Calculated values of density and mean nearest-neighbour distance are given for 12 crystals that contain zinc. The calculations used PET-OMat-S+D3(BJ) in UPET 0.3.1. The mean atomic mass column follows directly from each formula and was not calculated.

| crystal | structure | density (g/cm³) | mean atomic mass (u) | mean nearest-neighbour distance (Å) |
|---|---|---|---|---|
| ZnN2O6 | Pa-3 | 2.9 | 21.04 | 1.3614 |
| Mg2Zn2SiGeO8 | Cm | 4.2 | 29.15 | 1.7828 |
| Zn4SeS3 | P3m1 | 4.5 | 54.58 | 2.3436 |
| Zn5TeSeS3 | P1 | 4.8 | 62.97 | 2.3742 |
| ZnGa2Se4 | I-4 | 5.2 | 74.39 | 2.4386 |
| ZnO2 | Pa-3 | 5.4 | 32.46 | 1.7027 |
| Sr6ZnRu2O12 | C2/m | 5.6 | 46.92 | 2.1012 |
| Zn2CdTe2Se | P3m1 | 5.6 | 96.22 | 2.5837 |
| ZnGeSeC | I2_12_12_1 | 5.7 | 57.25 | 2.1043 |
| Zn2BeHgTe2Se2 | Pmm2 | 6.2 | 94.19 | 2.4281 |
| Zn2BeHgTe4 | Pmm2 | 6.3 | 106.35 | 2.5932 |
| ZnHg2TeS2 | Imm2 | 6.9 | 109.71 | 2.4609 |

The mean nearest-neighbour distance and the mean atomic mass broadly move together: crystals with a larger mean nearest-neighbour distance generally have a higher mean atomic mass. Mg2Zn2SiGeO8 and ZnO2 run against this: Mg2Zn2SiGeO8 has the larger mean nearest-neighbour distance (1.7828 Å against 1.7027 Å), yet its mean atomic mass is lower, 29.15 u against 32.46 u.